The table below lists the band gaps of 7 crystals of space group Immm, calculated at the LDA level with VASP 6.6.1. Relaxed structures from PBE served as the starting point for these calculations. The mean atomic mass is derived from the formula, not from the calculations.

| crystal | band gap (eV) | mean atomic mass (u) |
|---|---|---|
| HfSi3O8 | 3.353 | 32.56 |
| ZrTiGe2O8 | 1.245 | 34.36 |
| ZrTiGe2S8 | 0.000 | 45.07 |
| HfTi2N3 | 0.000 | 52.71 |
| ZrHf2O6 | 3.379 | 60.47 |
| Hf2SnO6 | 1.735 | 63.52 |
| ZrTiGe2Se8 | 0.000 | 76.34 |

For this set of crystals, knowing the mean atomic mass gives little guide to the band gap. Averaged over the 4 crystals that contain titanium, the band gap is 0.311 eV. For the others the mean is 2.822 eV.

The calculations do not indicate which of these crystals can be made. Some have so far been described only on paper.